### Comparison of shear modulus, density and Debye temperature across crystals that contain cadmium

The table lists the shear modulus, density and Debye temperature of 11 crystals that contain cadmium, calculated with PET-MAD-S 1.6 in UPET. The column of mean atomic mass derives from composition alone.

```
crystal       structure  shear modulus (GPa)  density (g/cm³)  mean atomic mass (u)  elastic Debye temperature (K)
TiTl2CdTe4        I-42m                   11             6.84                   135                          132.8
CdSb4            P2_1/c                   12             6.09                   120                          145.1
La3Cd2Hg          P-3m1                   12             7.78                   140                          135.5
Cd4HgTe5           P3m1                   13             6.06                   129                          151.8
CdS            wurtzite                   15             4.73                    72                          203.2
Cd2BiAsS6         P-31c                   16             4.63                    70                          212.6
Zn2Cd3HgTe6          P1                   16             6.05                   120                          171.6
Ga2CdS4            Ama2                   21             3.93                    54                          268.4
CdSnAsP      I2_12_12_1                   25             5.20                    84                          242.8
CdSe          rock salt                   30             6.93                    96                          244.6
CdSiAs2           I-42d                   34             5.03                    73                          298.9
```

At the two ends of the range in shear modulus stand CdSiAs2, with 34 GPa, and TiTl2CdTe4, with 11 GPa. Crystals with a higher shear modulus tend to have a higher Debye temperature as well. The trend does not hold for Zn2Cd3HgTe6 against CdS. Although Zn2Cd3HgTe6 has a higher shear modulus, 16 GPa compared with 15 GPa, its Debye temperature of 171.6 K is lower than the 203.2 K of CdS. Crystals that contain arsenic, 3 in number, show a mean shear modulus of 25 GPa, while the others show 16 GPa.